**Computed density, mean nearest-neighbour distance and band gap of crystals of three elements**

The following 11 crystals of three elements were calculated with r2SCAN in VASP, and the table reports their density, mean nearest-neighbour distance and band gap.

```
crystal   structure  density (g/cm³)  mean nearest-neighbour distance (Å)  band gap (eV)
BaSr2Cl6        P-6              3.6                                 3.06           5.13
TlAgSe2       I-4m2              7.7                                 2.75           0.00
ZrHf7Si8       Pmmm              9.2                                 2.70           0.00
NiAg2Sn        P3m1              9.3                                 2.66           0.00
AlGa2Sb3         Cm              5.1                                 2.66           0.60
HfSnS4         Cmmm              5.2                                 2.51           0.00
KYO2           R-3m              4.1                                 2.43           4.56
Al4BP5           Cm              2.4                                 2.22           1.50
WMo2N3     P6_3/mmc             11.5                                 2.17           0.00
MgSiN2       Pna2_1              3.2                                 1.82           4.80
Ti2GeO6          C2              3.0                                 1.77           4.28
```

There is a general tendency for the density to decrease as the band gap increases, with some departures from it. The trend does not hold for BaSr2Cl6 and Al4BP5. Although the band gap of BaSr2Cl6 is larger (5.13 eV compared with 1.50 eV), its density of 3.6 g/cm³ is higher than the 2.4 g/cm³ of Al4BP5.